So far, 13 crystals of three elements have been calculated with MACE-MPA-0 in MACE 0.3.16, and their minimum optical phonon frequency, bulk modulus, Young's modulus and density are listed in the table.

| crystal | min. optical phonon at Γ (cm⁻¹) | bulk modulus (GPa) | Young's modulus (GPa) | density (g/cm³) |
|---|---|---|---|---|
| K6BrCl5 (P2/m) | 54.3 | 16.38 | 22.9 | 2.0 |
| Mg2AsBr (R-3m) | -40.8 | 42.23 | 35.1 | 3.6 |
| BaCa2Sb2 (Cmc2_1) | 51.1 | 31.29 | 45.0 | 4.2 |
| La5ScO9 (R3) | 78.4 | 83.49 | 79.1 | 6.0 |
| GaInO3 (P6_3/mmc) | 81.3 | 160.49 | 184.2 | 6.4 |
| Zr4PtSi3 (Pm) | 92.5 | 136.92 | 184.0 | 7.3 |
| TiBiO3 (R3m) | 98.1 | 107.49 | 123.6 | 7.7 |
| IrSnO4 (Cmmm) | 96.8 | 194.26 | 218.3 | 8.7 |
| GePb4C3 (P-43m) | 63.7 | 65.71 | 68.5 | 8.8 |
| CoNi6Pt (Pmm2) | 112.7 | 213.03 | 225.9 | 10.8 |
| Fe2CoPt (Cmmm) | 88.3 | 208.18 | 217.3 | 11.7 |
| Ta2Co9W (R3m) | 85.5 | 242.52 | 295.9 | 12.4 |
| Ta2WN3 (P3) | 63.1 | 289.57 | 204.6 | 14.8 |

The highest density in the table belongs to Ta2WN3, at 14.8 g/cm³, and the lowest to K6BrCl5, at 2.0 g/cm³. With some exceptions, the crystals whose density is higher also show a higher bulk modulus.

For GePb4C3 and GaInO3, things go the other way: GePb4C3 leads in density with 8.8 g/cm³ against 6.4 g/cm³, but its bulk modulus is lower, at 65.71 GPa compared with 160.49 GPa. On average, the density comes to 11.6 g/cm³ for the 3 crystals that contain cobalt, against 7.0 g/cm³ for the rest. With almost equal densities, 8.7 g/cm³ for IrSnO4 and 8.8 g/cm³ for GePb4C3, the two still differ in bulk modulus: 194.26 GPa against 65.71 GPa. Negative values in the phonon frequency table are imaginary frequencies written with a minus sign. A structure with such a frequency is not stable in this form.